Volume per atom and density calculated for crystals of space group P4/mmm

Using ABINIT, we computed the volume per atom and density of 11 crystals of space group P4/mmm at the LDA level. The results are listed in the table. The mean atomic mass listed in the table is not a calculated quantity but follows directly from the chemical formula.

```
crystal  volume per atom (Å³)  mean atomic mass (u)  density (g/cm³)
CuCl2                    23.5                    45              3.2
Al2Cu                    15.3                    39              4.2
TaRu                     15.2                   141             15.4
NbRh                     15.0                    98             10.8
TiPd                     14.5                    77              8.8
MnPt                     13.9                   125             14.9
CuAu                     13.7                   130             15.8
NiPt                     12.4                   127             17.0
MnIr                     12.1                   124             17.0
AlNi                     11.4                    43              6.2
B                         8.4                    11              2.1
```

The density does not follow the volume per atom in any clear way across the table. Dividing the mean atomic mass, in u, by the volume per atom, in Å³, and multiplying the result by 1.6605 yields the density in g/cm³.